**The transverse speed of sound, longitudinal speed of sound and density of crystals of space group Pmmm that contain aluminium**

For 9 crystals of space group Pmmm that contain aluminium, the transverse speed of sound, longitudinal speed of sound and density come from calculations with MACE-MPA-0 in MACE. The table collects them.

| crystal | transverse speed of sound (km/s) | longitudinal speed of sound (km/s) | density (g/cm³) |
|---|---|---|---|
| ScVAl2 | 3.71 | 6.8 | 3.74 |
| Ti2AlCu | 3.09 | 6.0 | 5.07 |
| TaNbAl12Mo2 | 4.29 | 7.3 | 5.47 |
| TiAlCoCu | 3.00 | 6.0 | 6.30 |
| Al6Cu5Ir | 2.24 | 5.1 | 7.01 |
| Hf3Al5 | 3.08 | 5.3 | 7.78 |
| TiAlCoPt | 2.53 | 5.2 | 9.86 |
| AlCu2Au | 1.79 | 4.0 | 10.34 |
| NbAlCoPt | 2.53 | 5.2 | 10.77 |

As a tendency, the longitudinal speed of sound is lower in crystals whose density is higher. Compare TiAlCoPt with Al6Cu5Ir. The density is 9.86 g/cm³ for TiAlCoPt and 7.01 g/cm³ for Al6Cu5Ir. The longitudinal speed of sound is 5.2 km/s for TiAlCoPt and 5.1 km/s for Al6Cu5Ir, so it is higher for the crystal with the higher density.